Formation energy, minimum direct gap and mean nearest-neighbour distance computed for crystals of three elements

20 crystals of three elements were calculated with SCAN in VASP. The table gives their formation energy, minimum direct gap and mean nearest-neighbour distance. The column of mean atomic mass was taken from the formulas, not computed.

| crystal | structure | formation energy (eV/atom) | mean atomic mass (u) | minimum direct gap (eV) | mean nearest-neighbour distance (Å) |
|---|---|---|---|---|---|
| TiSiO4 | F-43m | -3.1603 | 23.32 | 4.790 | 1.65 |
| SrHfO3 | P4mm | -3.7325 | 62.82 | 4.588 | 2.21 |
| Sr2CaS3 | P-3m1 | -2.4606 | 51.92 | 3.436 | 2.94 |
| Sr2CaSe3 | P-3m1 | -2.3131 | 75.37 | 3.273 | 3.06 |
| K2PtF6 | P-3m1 | -2.4118 | 43.03 | 3.238 | 2.13 |
| Ca3SeS2 | P-6m2 | -2.3296 | 43.89 | 3.001 | 2.88 |
| Ba3PbO4 | Amm2 | -2.4789 | 85.40 | 2.639 | 2.52 |
| Al4InP5 | R3m | -0.6477 | 37.76 | 2.470 | 2.38 |
| Mg2TeSe | R3m | -1.1887 | 63.80 | 2.324 | 2.63 |
| Ca3PbSe4 | Pmmm | -1.8454 | 80.41 | 2.255 | 2.97 |
| LuGaO3 | R3m | -2.5360 | 58.54 | 1.899 | 2.06 |
| CsCdBr3 | cubic perovskite | -1.5595 | 97.01 | 1.696 | 2.99 |
| MgCd2Te3 | P3m1 | -0.6500 | 105.32 | 1.409 | 2.81 |
| Ag3AsSe3 | R3c | -0.1063 | 90.78 | 1.340 | 2.48 |
| Pb4Te3Se | P3m1 | -0.2999 | 161.32 | 1.265 | 3.05 |
| ZnCdTe2 | P-4m2 | -0.4656 | 108.25 | 1.162 | 2.70 |
| CrIn6O12 | R-3 | -1.7421 | 49.10 | 1.121 | 1.98 |
| K2ZnO2 | Immm | -1.3314 | 35.11 | 0.777 | 2.26 |
| MgSb2O6 | P-42_1m | -1.8704 | 40.42 | 0.674 | 1.93 |
| Si3Ge5Sn2 | I-4m2 | 0.0858 | 68.48 | 0.285 | 2.47 |

The minimum direct gap ranges from 0.285 eV for Si3Ge5Sn2 to 4.790 eV for TiSiO4. A larger minimum direct gap tends to go with a lower formation energy in this set. The trend breaks for Al4InP5 and MgSb2O6. Although the minimum direct gap of Al4InP5 is larger, at 2.470 eV against 0.674 eV, its formation energy of -0.6477 eV/atom is higher than the -1.8704 eV/atom of MgSb2O6. For the remaining entries the mean minimum direct gap is 1.903 eV, against 3.766 eV for the 3 that contain strontium.